Data on crystals of space group P-4m2 that contain sulfur: elastic constant C13, elastic constant C12, lattice parameter a and Young's modulus

The elastic constant C13, elastic constant C12, lattice parameter a and Young's modulus of the 10 crystals of space group P-4m2 that contain sulfur in the following table are calculated values, obtained with PET-OMAD-S as implemented in UPET 0.3.1.

```
crystal     C13 (GPa)  C12 (GPa)   a (Å)  Young's modulus (GPa)
Pt2PbTeS2       42.88         19  3.5353                  29.93
Li2CuS2         29.66         24  3.7678                  37.49
Zn6Te4SeS       42.60         24  4.1630                  67.43
Zn6Te3SeS2      45.43         24  4.0785                  70.09
Mg2SeS          44.88         31  4.0979                  38.56
Hg2SeS          48.24         33  4.2415                  37.31
ZnCd3S4         56.50         37  4.0184                  54.19
BeHgS2          62.74         37  3.6843                  82.83
MgHgS2          50.87         38  4.1056                  43.86
CuInS2          62.77         40  3.9104                  63.80
```

No evident connection between the elastic constant C12 and the lattice parameter a emerges from these data. The lattice parameter a is largest for Hg2SeS, at 4.2415 Å, and smallest for Pt2PbTeS2, at 3.5353 Å.